These 8 crystals of space group P-3m1 are listed with their density, Young's modulus and linear thermal expansion coefficient at 300 K, which we calculated with PET-OMAD-S in UPET.

```
crystal	density (g/cm³)	Young's modulus (GPa)	linear thermal expansion at 300 K (×10⁻⁶/K)
WMoC2	12.226	608	5
TaNbC2	10.855	411	6
ZrHf2C3	10.803	376	5
Sc3Au2Rh	9.727	113	12
Y3Ag2Ir	8.712	93	12
SrAl2Si2	2.967	88	11
Y3Cu2Au	7.814	86	13
CdPb2Te3	8.085	45	19
```

As the Young's modulus goes up, the density mostly goes up with it. SrAl2Si2 breaks this: its Young's modulus is higher than that of CdPb2Te3, 88 GPa against 45 GPa, yet its density is lower, 2.967 g/cm³ against 8.085 g/cm³. The highest density belongs to WMoC2, at 12.226 g/cm³, and the lowest density to SrAl2Si2, at 2.967 g/cm³. Split the table: the 3 crystals that contain carbon average 11.295 g/cm³ in density, the remaining ones 7.461 g/cm³.